### Computed density, bulk modulus and mean nearest-neighbour distance of crystals that contain cadmium

The table lists the density, bulk modulus and mean nearest-neighbour distance of 16 crystals that contain cadmium, which we calculate with PBEsol in VASP.

| crystal | structure | density (g/cm³) | bulk modulus (GPa) | mean nearest-neighbour distance (Å) |
|---|---|---|---|---|
| ZnCd2HgS4 | P-4m2 | 5.5 | 64.9 | 2.458 |
| Cd4Te3Se | Pm-3m | 7.3 | 59.3 | 2.962 |
| CdCuAgSiS4 | I-4 | 4.6 | 77.2 | 2.257 |
| Mg7Cd | P-6m2 | 2.7 | 40.5 | 3.126 |
| LiCdAg2 | Heusler | 8.2 | 74.7 | 2.801 |
| MgAl4CdS8 | F-43m | 3.1 | 86.1 | 2.424 |
| Lu2CdS4 | spinel | 6.0 | 73.5 | 2.563 |
| Cd4TeSe3 | Pmm2 | 5.7 | 49.0 | 2.659 |
| ZnCdHg2Te4 | I-42m | 6.9 | 43.1 | 2.706 |
| Mg2Zn2CdSe5 | I-4m2 | 4.6 | 55.0 | 2.507 |
| MgZnCd2Se4 | Amm2 | 5.0 | 53.7 | 2.522 |
| Ca3CdF8 | Pm-3m | 4.0 | 92.6 | 2.347 |
| Cd2SeS | I-42d | 5.3 | 57.0 | 2.556 |
| Cd4SO3 | Pm-3m | 7.4 | 120.9 | 2.454 |
| MgZn2CdTe4 | Pm | 5.2 | 43.4 | 2.672 |
| MgCdS2 | P-4m2 | 3.5 | 59.9 | 2.466 |

- A higher bulk modulus tends to go with a smaller mean nearest-neighbour distance in this set.
- LiCdAg2 and Mg2Zn2CdSe5 run against this tendency: LiCdAg2 has the higher bulk modulus of the two (74.7 GPa against 55.0 GPa), yet its mean nearest-neighbour distance, 2.801 Å, is larger than that of Mg2Zn2CdSe5, 2.507 Å.
- The tendency also fails for Cd4Te3Se and Cd4TeSe3. Here Cd4Te3Se reaches 59.3 GPa in bulk modulus against 49.0 GPa for Cd4TeSe3, so its bulk modulus is higher, yet its mean nearest-neighbour distance is larger, with 2.962 Å against 2.659 Å.